# Point defects in crystals that contain tin: density of states near the Fermi level and maximum shift of a host atom

In this table, 7 point defects in crystals that contain tin appear with their density of states near the Fermi level and maximum shift of a host atom. None of the numbers were measured. All were calculated with LDA in CP2K.

```
crystal   crystal structure                                            defect  DOS within 0.4 eV of the Fermi level (states/eV per atom)  max. shift of a host atom (Å)
GeSn                   P3m1                 Cu interstitial, cell of 25 atoms                                                       0.13                           0.03
Si3Ge4Sn               P3m1                  F interstitial, cell of 33 atoms                                                       0.08                           0.04
SnTeS                  P3m1  Te-on-S antisite (site 1 of 2), cell of 24 atoms                                                       0.36                           0.14
Cu3Sn              P6_3/mmc                  N interstitial, cell of 25 atoms                                                       0.30                           0.27
Ge2Sn3C                P3m1                Ge-on-C antisite, cell of 24 atoms                                                       0.11                           0.31
Si4Ge5Sn                R3m        Si vacancy (site 1 of 4), cell of 29 atoms                                                       0.20                           0.40
Si4Ge3Sn               P3m1        Si vacancy (site 4 of 4), cell of 31 atoms                                                       0.16                           0.41
```

Of all entries, the Si vacancy in Si4Ge3Sn has the largest maximum shift of a host atom (0.41 Å) and the Cu interstitial in GeSn the smallest (0.03 Å). As far as this table goes, density of states near the Fermi level does not follow maximum shift of a host atom in any clear way.